# Table of mean nearest-neighbour distance and formation energy for crystals of space group R3m

This file holds mean nearest-neighbour distance and formation energy for 14 crystals of space group R3m. The values come from PBEsol calculations run in VASP. The mean atomic mass is given by the formula of each crystal. It is not a result of the calculations.

\begin{tabular}{lrrr}
\hline
crystal & mean atomic mass (u) & mean nearest-neighbour distance (Å) & formation energy (eV/atom) \\
\hline
Sr4GeTe4Se & 101.25 & 3.17 & -1.3959 \\
AsTe3 & 114.43 & 2.96 & 0.0937 \\
GdYPt2Pb2 & 175.12 & 2.88 & -0.8254 \\
Mg4ZnCd3Te8 & 95.04 & 2.74 & -0.5928 \\
SiGePb2 & 128.78 & 2.69 & 0.3733 \\
Hg5Te2Se3 & 149.51 & 2.69 & -0.1640 \\
Al3Ga2Sb4As & 78.24 & 2.60 & -0.1476 \\
In7As3P4 & 82.31 & 2.57 & -0.1925 \\
Co4AgPdSn2 & 85.93 & 2.57 & 0.1577 \\
Mg5TeSe2S2 & 47.12 & 2.52 & -1.1877 \\
Zn2Cd3Se2S3 & 72.21 & 2.42 & -0.6423 \\
NaGaTeS & 63.09 & 2.41 & -0.6516 \\
Li3TaSe3S & 58.84 & 2.39 & -1.0179 \\
B7Sb3P4 & 40.35 & 2.02 & 0.0724 \\
\hline
\end{tabular}

Sr4GeTe4Se has the largest mean nearest-neighbour distance in the table, 3.17 Å. B7Sb3P4 has the smallest mean nearest-neighbour distance, 2.02 Å. Sorting by mean atomic mass roughly sorts by mean nearest-neighbour distance too. Crystals with a higher mean atomic mass mostly have a larger mean nearest-neighbour distance. One exception is Hg5Te2Se3. It has a higher mean atomic mass than Sr4GeTe4Se (149.51 u against 101.25 u), but its mean nearest-neighbour distance is smaller (2.69 Å against 3.17 Å). Likewise, NaGaTeS has a higher mean atomic mass than Mg5TeSe2S2, 63.09 u against 47.12 u, but a smaller mean nearest-neighbour distance, 2.41 Å against 2.52 Å.